We ran vdW-DF-cx calculations in VASP for 12 films that contain oxygen and report their band gap and electron affinity in the following table. We did not relax the structures with the same method: that step was done with PBEsol.

\begin{tabular}{lrrrr}
\hline
crystal & crystal structure & film & band gap (eV) & electron affinity (eV) \\
\hline
CsCNO(100) & Pnma & 11.7 Å & 4.02 & 1.853 \\
Cu2O(111) & Pn-3m & 9.8 Å & 0.57 & 4.356 \\
ZrTiO4(010) & P2/c & 11.0 Å & 2.75 & 3.122 \\
SiO2(100) & rutile & 10.5 Å & 4.78 & 3.970 \\
TiGeO4(010) & Cmmm & 16.1 Å & 1.06 & 6.666 \\
LaBiO4(001) & – & 10 Å, O at the surface & 0.62 & 5.247 \\
SnO2(001) & rutile & 4.8 Å & 0.52 & 5.804 \\
La5Bi5S2O18(001) & – & 10 Å, S at the surface & 0.29 & 5.652 \\
TiO2(10-11) & P3\_221 & 3.9 Å & 2.65 & 4.833 \\
HfTiO4(100) & Pmn2\_1 & 7.8 Å & 3.89 & 3.560 \\
ZrO2(100) & P4\_2/nmc & 7.2 Å & 3.45 & 2.531 \\
SiGeO4(010) & P2\_1/c & 6.5 Å & 3.09 & 5.539 \\
\hline
\end{tabular}

The largest band gap belongs to SiO2(100), at 4.78 eV. The smallest belongs to La5Bi5S2O18(001), at 0.29 eV. In most cases, the crystal with the larger electron affinity has the smaller band gap.

An example that does not fit is SiO2(100), whose electron affinity (3.970 eV) is larger than that of ZrO2(100) (2.531 eV), although its band gap (4.78 eV) is larger than that of ZrO2(100) (3.45 eV). Likewise, SiGeO4(010) has a larger electron affinity than Cu2O(111), at 5.539 eV compared with 4.356 eV, and still its band gap is larger, with 3.09 eV for SiGeO4(010) against 0.57 eV for Cu2O(111).